The effective electron mass and effective hole mass shown below for 9 crystals that contain oxygen were calculated with LDA, with every run done in SIESTA. The atomic positions and cell shapes had already been relaxed with PBEsol, not with the method used for these calculations.

| crystal | structure | electron mass (mₑ) | hole mass (mₑ) |
|---|---|---|---|
| TiSO | P2_13 | 1.04 | 0.6 |
| SrHf2SnO6 | P4/mmm | 0.63 | 0.5 |
| TaAgO3 | cubic perovskite | 0.33 | 1.6 |
| SnSiO4 | P2 | 0.51 | 4.6 |
| BaSrHf2O6 | Pmc2_1 | 0.46 | 1.2 |
| CrAg2O4 | Cmcm | 1.37 | 1.1 |
| WO3 | P2_1/c | 0.47 | 2.1 |
| BaCO3 | Pnma | 0.90 | 3.4 |
| ZrHfPb2O6 | P4mm | 0.32 | 0.6 |

The largest effective electron mass in the table, 1.37 mₑ, is found for CrAg2O4. At the other end, ZrHfPb2O6 has the smallest effective electron mass, 0.32 mₑ. Across the table, the effective electron mass does not follow the effective hole mass in any obvious way.